Using UPET with PET-OMAD-S, we computed volume per atom and density for 9 crystals of space group I-4m2. The values follow. Mean atomic masses come directly from the formulas, not from the calculations.

```
crystal,mean atomic mass (u),volume per atom (Å³),density (g/cm³)
Al2GaP3,36,20.35,2.95
Al2Ga3P5,42,20.25,3.43
ZrTiS4,45,21.02,3.52
Zn3SeS2,57,20.23,4.64
Al2GaAs3,58,22.85,4.22
Al3BiAs2,73,25.58,4.76
Al2GaSb3,81,28.93,4.68
ScInSnSe4,85,25.05,5.63
InSb,118,26.71,7.36
```

The largest volume per atom belongs to Al2GaSb3 (28.93 Å³), the smallest to Zn3SeS2 (20.23 Å³). A higher mean atomic mass mostly goes with a larger volume per atom. This does not hold for Zn3SeS2 and Al2GaP3. Although Zn3SeS2 has the higher mean atomic mass (57 u against 36 u), its volume per atom of 20.23 Å³ is smaller than the 20.35 Å³ of Al2GaP3. The series Al2GaP3 20.35 Å³, Al2GaAs3 22.85 Å³, Al2GaSb3 28.93 Å³ shows a volume per atom that rises at every step down the group.